For this numerical experiment the maximum atomic spin moment and band gap of 10 crystals that contain caesium were calculated with PBE, using Quantum ESPRESSO, and the results are collected in the following table. The geometries entering the calculations had been obtained earlier by relaxation with PBEsol. The column giving the mean atomic mass is determined by the formula of each crystal rather than by the calculations.

| crystal | structure | max. spin moment of an atom (μB) | band gap (eV) | mean atomic mass (u) |
|---|---|---|---|---|
| Cs2NaCoF6 | Fm-3m | 3.01 | 0.0 | 46 |
| Cs2LiMoF6 | Fm-3m | 1.68 | 2.1 | 48 |
| Cs2CoCuF6 | Fm-3m | 2.62 | 0.0 | 50 |
| Cs2CoAgF6 | Fm-3m | 2.83 | 0.0 | 55 |
| Cs2InCoF6 | Fm-3m | 2.42 | 0.0 | 55 |
| CsCrCl3 | C2/m | 3.33 | 0.2 | 58 |
| Cs2CrCl4 | I4/mmm | 3.39 | 0.0 | 66 |
| Cs2VPbCl6 | Fm-3m | 2.36 | 0.8 | 74 |
| Cs2VPbBr6 | Fm-3m | 2.46 | 0.7 | 100 |
| Cs2VPbI6 | Fm-3m | 2.56 | 0.6 | 129 |

As a rule, though not without exceptions, the crystals with a larger maximum atomic spin moment are those with a smaller band gap. Not all crystals follow the trend, as CsCrCl3 and Cs2CoCuF6 show. The maximum atomic spin moment is larger for CsCrCl3 (3.33 μB versus 2.62 μB), but the band gap of CsCrCl3, 0.2 eV, is larger than that of Cs2CoCuF6, 0.0 eV. Another exception is found when Cs2VPbI6 is compared with Cs2InCoF6. With 2.56 μB against 2.42 μB, Cs2VPbI6 has the larger maximum atomic spin moment of the two, yet its band gap is larger, namely 0.6 eV as opposed to 0.0 eV for Cs2InCoF6. Splitting the table into the 4 crystals that contain cobalt and the rest, we obtain mean band gap values of 0.0 eV and 0.7 eV, respectively.